Gap between filled and empty levels, maximum atomic spin moment and outward shift of the neighbours of point defects in crystals that contain oxygen

Here you will find 10 point defects in crystals that contain oxygen, each with its gap between filled and empty levels, maximum atomic spin moment and outward shift of the neighbours as calculated in the unnamed plane-wave code at the r2SCAN level.

```
crystal,crystal structure,defect,gap between filled and empty levels (eV),max. spin moment of an atom (μB),mean outward shift of neighbours (Å)
Li4Nb3Mn3Te2O16,Cm,"Li vacancy (site 1 of 4), cell of 27 atoms",0.79,4.1,0.14
MnCr2O4,spinel,"O vacancy (site 2 of 2), cell of 27 atoms",1.67,4.0,-0.08
ScZrTaO6,P4_2nm,"Ta vacancy, cell of 35 atoms",0.78,1.1,0.28
Li2TaNbO6,R3,"Nb vacancy, cell of 39 atoms",0.00,1.0,0.25
HfTi2VO8,Pm,"Hf-on-Ti antisite (site 2 of 2), cell of 24 atoms",0.62,0.8,0.09
Mg2V2O7,C2/m,"O vacancy (2-fold site), cell of 32 atoms",1.00,0.7,0.43
KTaO3,cubic perovskite,"Ta vacancy, cell of 39 atoms",0.00,0.5,0.11
MgZn2O3,Pmm2,"Zn vacancy (site 1 of 3), cell of 23 atoms",0.00,0.4,0.24
Mg2TiGeO6,R3,"Mg vacancy (site 2 of 2), cell of 39 atoms",0.00,0.3,0.11
Na2SO4,Fddd,"Na vacancy, cell of 41 atoms",0.00,0.1,0.17
```

Knowing the maximum atomic spin moment of a crystal in this table tells you little about its outward shift of the neighbours. Of all the crystals listed, the O vacancy in Mg2V2O7 comes out with the largest outward shift of the neighbours (0.43 Å), while the O vacancy in MnCr2O4 has the smallest (-0.08 Å). Averaged over the 3 crystals that contain magnesium, the outward shift of the neighbours is 0.26 Å. For the rest it is 0.14 Å.